Listed in the table are the formation energy and band gap of 8 crystals of space group Cmcm that contain silver, computed with PBE using the SIESTA code. Do not mistake the mean atomic mass for a computed property, because it comes straight from the formula of each crystal.

| crystal | formation energy (eV/atom) | mean atomic mass (u) | band gap (eV) |
|---|---|---|---|
| NiCuAg | 0.1887 | 76.7 | 0.00 |
| NiAgAu2Sn2 | −0.0117 | 133.0 | 0.00 |
| CuAgAu2Sn2 | −0.0423 | 133.8 | 0.00 |
| Ag2S | −0.0474 | 82.6 | 0.97 |
| Ca2Ag7 | −0.2467 | 92.8 | 0.00 |
| K2AgSb | −0.4443 | 77.0 | 1.21 |
| Ag2SiO3 | −1.3091 | 48.6 | 0.86 |
| CsAgCl2 | −1.4861 | 77.9 | 2.39 |

The formation energy runs against the band gap here. In most pairs of crystals, the one with the larger band gap has the lower formation energy. Ag2S and Ca2Ag7 are an example that does not fit. Although the band gap of Ag2S is larger (0.97 eV, versus 0.00 eV for Ca2Ag7), its formation energy is higher (−0.0474 eV/atom, versus −0.2467 eV/atom).